## Table of electron affinity and mean nearest-neighbour distance for films with (11-20) faces that contain carbon

The workflow computed electron affinity and mean nearest-neighbour distance for 15 films with (11-20) faces that contain carbon. It used PBEsol as the method and GPAW as the program. The results are collected in the following table.

```
crystal,crystal structure,film,electron affinity (eV),mean nearest-neighbour distance (Å)
MoSi3C4(11-20),P3m1,4.6 Å,5.01,1.839
Ge3C(11-20),R3m,3.6 Å,4.18,2.018
Al2CS(11-20),R3m,5.2 Å,4.44,1.999
Si2PbC3(11-20),P3m1,9.9 Å,3.86,1.877
SiGe2C(11-20),P3m1,8.8 Å,4.47,2.076
ZnSiCS(11-20),R3m,8.2 Å,4.11,1.971
Ge3Sn2C(11-20),P3m1,3.9 Å,4.21,2.237
VAlC2(11-20),R3m,8.1 Å,3.90,1.868
WSiC2(11-20),P6_3mc,6.2 Å,4.82,1.887
GeSn2C(11-20),R3m,5.9 Å,4.22,2.188
Si2Ge3C(11-20),P3m1,7.4 Å,4.67,2.148
CdSiTeC(11-20),P3m1,3.9 Å,3.84,2.025
Al2CO(11-20),P-6m2,5.2 Å,3.13,1.939
SiPbC2(11-20),P3m1,6.8 Å,4.76,1.974
SiGe5C2(11-20),P3m1,3.6 Å,4.24,2.047
```

The mean nearest-neighbour distance does not follow the electron affinity in any clear way here.